In the table, 11 point defects in crystals that contain nitrogen are listed together with their maximum gap near the Fermi level and maximum shift of a host atom, obtained from PBE calculations performed in the unnamed code.

```
crystal,crystal structure,defect,max. gap near the Fermi level (eV),max. shift of a host atom (Å)
Ge3N4,P6_3/m,"F interstitial, cell of 29 atoms",1.660,0.35
Si3N4,P6_3/m,"Li interstitial, cell of 43 atoms",4.200,0.06
Al2InN3,Cmc2_1,"Al-on-In antisite, cell of 48 atoms",2.209,0.22
Sc3InN4,Pmm2,"In-on-Sc antisite (site 2 of 3), cell of 32 atoms",1.363,0.11
Sc4AlInN6,C2/m,"N vacancy (next to 2 Al, 1 In and 3 Sc), cell of 23 atoms",0.546,0.34
GaAlN2,R-3m,"N vacancy, cell of 51 atoms",1.789,0.11
SiGeN2O,Cm,"O vacancy, −1.5% biaxial strain in the (001) plane, cell of 34 atoms",3.547,0.40
InN,wurtzite,"N vacancy, cell of 35 atoms",0.814,0.04
Ge2SiN4,Cc,"Ge vacancy (site 2 of 2), cell of 27 atoms",1.566,0.17
YSc4N5,C2/m,"Y vacancy, cell of 49 atoms",0.456,0.13
YGa9In2N12,P1,"Ga vacancy (site 4 of 9), cell of 23 atoms",0.330,0.28
```

The smallest maximum shift of a host atom was calculated for the N vacancy in InN, 0.04 Å, whereas the O vacancy in SiGeN2O reaches the largest maximum shift of a host atom in the set, 0.40 Å. No tendency linking the maximum shift of a host atom to the maximum gap near the Fermi level could be identified from these data. The mean maximum shift of a host atom is 0.31 Å among the 3 crystals that contain germanium and 0.16 Å among those that do not.